The table lists the maximum zone-centre phonon frequency without LO shift, Poisson's ratio, minimum optical phonon frequency and bulk modulus of 8 crystals that contain bismuth, calculated with PET-MAD-S 1.6 in UPET.

| crystal | structure | max. phonon at Γ, no LO shift (cm⁻¹) | Poisson's ratio | min. optical phonon at Γ (cm⁻¹) | bulk modulus (GPa) |
|---|---|---|---|---|---|
| Ca4ZnBi | P4mm | 221 | 0.2313 | 67.37 | 27.35 |
| GaIn2BiSb2 | Imm2 | 192 | 0.2685 | 40.32 | 40.45 |
| Ga6Bi5Sb | Cm | 201 | 0.2581 | 36.62 | 43.23 |
| AlInBi2 | Pmmm | 151 | 0.3166 | -26.83 | 50.49 |
| Al2BiAs | P3m1 | 347 | 0.2699 | 57.16 | 54.24 |
| ScAg3Bi2Se6 | P-3m1 | 242 | 0.3550 | 15.71 | 60.84 |
| Sc2BiF9 | Cmmm | 596 | 0.3269 | -147.49 | 80.95 |
| LaOs4Bi12 | Im-3 | 171 | 0.2801 | -25.27 | 81.80 |

As a tendency, a higher Poisson's ratio goes with a higher bulk modulus. Compare ScAg3Bi2Se6 with LaOs4Bi12: the Poisson's ratio is 0.3550 against 0.2801, so higher for ScAg3Bi2Se6, while the bulk modulus of ScAg3Bi2Se6 is lower, 60.84 GPa against 81.80 GPa. Of all the entries, LaOs4Bi12 has the highest bulk modulus, at 81.80 GPa. The lowest bulk modulus, 27.35 GPa, is found for Ca4ZnBi. Where a phonon frequency in the table is negative, it should be read as imaginary, and the structure is then not stable in this arrangement.